# A table of point defects in crystals that contain oxygen with their maximum atomic spin moment and maximum gap near the Fermi level

The table covers 11 point defects in crystals that contain oxygen. Its columns give the maximum atomic spin moment and maximum gap near the Fermi level, computed with WC in Quantum ESPRESSO. The geometries come from an earlier relaxation with PBEsol.

| crystal | crystal structure | defect | max. spin moment of an atom (μB) | max. gap near the Fermi level (eV) |
|---|---|---|---|---|
| Sr2TiO4 | Immm | Sr vacancy, −0.75% biaxial strain in the (100) plane, cell of 34 atoms | 0.19 | 2.12 |
| SiO2 | C2 | 25% Sb | 0.21 | 3.34 |
| TiO2 | Pbcn | P-doped, cell of 24 atoms | 0.21 | 0.94 |
| SnO2 | P4_2/mnm | F interstitial, cell of 25 atoms | 0.34 | 0.57 |
| LiCoO2 | R-3m | Co vacancy, cell of 27 atoms | 0.35 | 0.63 |
| Ca6PtO8 | Fm-3m | Li interstitial, cell of 31 atoms | 0.36 | 1.39 |
| Ta2O5 | Cmmm | 5% N | 0.56 | 1.02 |
| MgZnO2 | P4/mmm | F interstitial, cell of 33 atoms | 0.57 | 1.03 |
| Na2SeO3 | P321 | Se vacancy, cell of 35 atoms | 0.57 | 1.83 |
| HfGeO4 | I4_1/a | Hf vacancy, cell of 23 atoms | 0.64 | 3.14 |
| AlFeBi2O6 | R3 | Ge-doped, cell of 40 atoms | 3.63 | 0.74 |

The largest maximum gap near the Fermi level belongs to SiO2 with 25% Sb, with 3.34 eV. The smallest maximum gap near the Fermi level belongs to the F interstitial in SnO2, with 0.57 eV. The maximum gap near the Fermi level says little about the maximum atomic spin moment here. The two do not follow each other in any clear way.